For 13 cadmium-doped crystals that contain antimony, the substitution energy and distance to the site's neighbours were computed with r2SCAN in the unnamed code, and the results appear in the table.

```
crystal,crystal structure,defect,substitution energy (eV),mean distance to neighbours (Å)
La2Zn2SbAsO2,P4mm,"Cd-doped, cell of 32 atoms",0.29,2.8628
Ga4In2Sb3P3,Pmm2,"Cd-doped, cell of 24 atoms",0.32,2.7056
ScGaInSb3,I4mm,"Cd-doped, cell of 30 atoms",0.29,3.0096
Ga4SbAs2N,Pmm2,"Cd-doped, cell of 32 atoms",-0.21,2.4353
Pt2Bi3Sb,R-3,"Cd-doped, cell of 24 atoms",1.06,2.8812
AlGa2SbAs2,P3m1,"Cd-doped, cell of 24 atoms",0.93,2.6403
ScBiSb2Se6,–,"Cd-doped, sheet, cell of 40 atoms",3.92,3.1281
SrCu2Sb2,Cmme,"Cd-doped, cell of 30 atoms",1.31,2.7301
GaInSb2,P3m1,"Cd-doped, cell of 36 atoms",0.55,2.7746
ScSbO4,I-4,"Cd-doped, cell of 48 atoms",8.90,2.1234
Zn2Sn2SbAs3,C2,"Cd-doped, cell of 32 atoms",0.29,2.6598
AlGa2In2Sb5,R3m,"Cd-doped, cell of 40 atoms",0.66,2.7826
In7Sb3As4,C2,"Cd-doped, cell of 28 atoms",0.73,2.6940
```

At one end of the range was Cd-doped ScSbO4, with a substitution energy of 8.90 eV. At the other was Cd-doped Ga4SbAs2N, with -0.21 eV. The distances to the site's neighbours did not follow the substitution energies in any evident way. Among the 3 crystals that contain scandium, the substitution energy averaged 4.37 eV, against 0.59 eV among the rest.